**Results for films with (0001) faces: ionisation energy and band gap**

This memo reports the ionisation energy and band gap of 6 films with (0001) faces. All values were calculated with HSE06+D3(BJ) using VASP. The geometries were taken from an earlier relaxation with PBEsol.

<table>
<tr><th>crystal</th><th>crystal structure</th><th>film</th><th>ionisation energy (eV)</th><th>band gap (eV)</th></tr>
<tr><td>Te(0001)</td><td>P3_121</td><td>5.9 Å</td><td>5.61</td><td>0.9</td></tr>
<tr><td>SnO2(0001)</td><td>P3_121</td><td>10.4 Å</td><td>8.54</td><td>3.4</td></tr>
<tr><td>Gd2O3(0001)</td><td>P-3m1</td><td>17.5 Å</td><td>6.96</td><td>5.3</td></tr>
<tr><td>In2O3(0001)</td><td>P3_121</td><td>9.8 Å</td><td>7.96</td><td>1.8</td></tr>
<tr><td>In2S3(0001)</td><td>R-3c</td><td>5.9 Å</td><td>6.50</td><td>2.4</td></tr>
<tr><td>SiO2(0001)</td><td>P3_121</td><td>9.1 Å</td><td>9.59</td><td>5.5</td></tr>
</table>

At 9.59 eV, the ionisation energy of SiO2(0001) is the highest in this set. That of Te(0001), at 5.61 eV, is the lowest. A tendency is apparent: where the ionisation energy is higher, the band gap is usually larger as well. The tendency is not followed by SnO2(0001) and Gd2O3(0001). Here SnO2(0001) has the higher ionisation energy, 8.54 eV compared with 6.96 eV, while its band gap of 3.4 eV is smaller than the value of 5.3 eV for Gd2O3(0001).